The values in the table come from PBEsol calculations in GPAW and give the densities of 8 crystals of space group P6_3mc. We take the mean atomic mass directly from the formula rather than from the calculations.

| crystal | mean atomic mass (u) | density (g/cm³) |
|---|---|---|
| TaGaC2 | 68.67 | 8.40 |
| CuTe | 95.57 | 6.57 |
| NbGaC2 | 46.66 | 5.84 |
| TiNbAlC | 44.94 | 5.37 |
| KHgSb | 120.48 | 5.19 |
| VGaC2 | 36.17 | 4.94 |
| GeSiC2 | 31.18 | 4.62 |
| Si4GeC3 | 27.63 | 3.63 |

TaGaC2 has the highest density in the table, 8.40 g/cm³, and Si4GeC3 has the lowest, 3.63 g/cm³. The table shows a general tendency for the density to increase along with the mean atomic mass, although not in every case.

Compared with TaGaC2, KHgSb has a higher mean atomic mass, 120.48 u against 68.67 u, but a density that is lower, 5.19 g/cm³ against 8.40 g/cm³. Heavier atoms alone would make KHgSb denser than TaGaC2. The larger room they take up, 38.5 Å³ per atom compared with 13.6 Å³, reverses this and makes KHgSb the less dense of the two.